# Bulk modulus, minimum optical phonon frequency, lattice parameter a and elastic constant C13 across crystals of space group P-62m that contain silicon

The table below lists the bulk modulus, minimum optical phonon frequency, lattice parameter a and elastic constant C13 of 7 crystals of space group P-62m that contain silicon, all calculated with SevenNet-l3i5 in SevenNet.

```
crystal      bulk modulus (GPa)  min. optical phonon at Γ (cm⁻¹)  a (Å)  C13 (GPa)
ZrHfFe2Si2               180.60                               84   6.44      165.7
ZrHfMn2Si2               123.59                              -99   6.53      107.1
YGaSi                     69.99                              -50   7.12       55.9
PdPtSi                   187.43                               34   6.44      162.2
Ti3Co3Si2Ge              155.68                              106   6.01      122.3
Ta6Si2B                  213.04                               86   7.01      153.5
Mg6Si2B                   61.14                              131   6.95       44.7
```

I don't see any clear relation between lattice parameter a and minimum optical phonon frequency in this table. Mg6Si2B has the highest minimum optical phonon frequency in the table at 131 cm⁻¹, and ZrHfMn2Si2 the lowest at -99 cm⁻¹. In the phonon table, a negative frequency is how an imaginary one is written. Where one shows up, the structure is unstable in this form. Not all of these crystals are necessarily makeable, and these calculations can't settle that. Some exist only on paper.